### The band gap, volume per atom and lattice parameter c of crystals of space group P31m

We look at 7 crystals of space group P31m in this table. The columns hold the band gap, volume per atom and lattice parameter c. Every value was calculated with GPAW 26.7.0 using WC. Expect the measured band gap to be larger than the one from WC. That is the usual case.

```
crystal        band gap (eV)  volume per atom (Å³)  c (Å)
Si5GeC6                2.231                 10.66   5.10
Al2InSi3C3N3           2.919                 11.10   5.17
Si5SnC6                2.325                 11.17   5.18
ZrSi5C6                1.207                 11.18   5.06
Si5PbC6                2.068                 11.41   5.22
Al3Ga3Sb2As3P          0.891                 24.27   6.72
Si3Ge6SnPb2            0.000                 25.61   6.89
```

Start with the extremes. Si3Ge6SnPb2 has the largest volume per atom in the table, at 25.61 Å³. Si5GeC6 has the smallest, at 10.66 Å³. Now compare volume per atom and band gap. Crystals with a larger volume per atom mostly have a smaller band gap. This is a tendency, not a strict rule. Here is a case that breaks the rule. Al2InSi3C3N3 has a volume per atom of 11.10 Å³, Si5GeC6 one of 10.66 Å³. So the volume per atom is larger for Al2InSi3C3N3. Its band gap is 2.919 eV, though, and that is larger than 2.231 eV for Si5GeC6. Al2InSi3C3N3 and ZrSi5C6 have nearly equal volume per atom, 11.10 Å³ and 11.18 Å³. Yet for Al2InSi3C3N3 the band gap is 2.919 eV, and for ZrSi5C6 it is 1.207 eV. Take the series Si5GeC6 10.66 Å³, Si5SnC6 11.17 Å³, Si5PbC6 11.41 Å³. One element is swapped for the next one down its group. Each swap raises the volume per atom.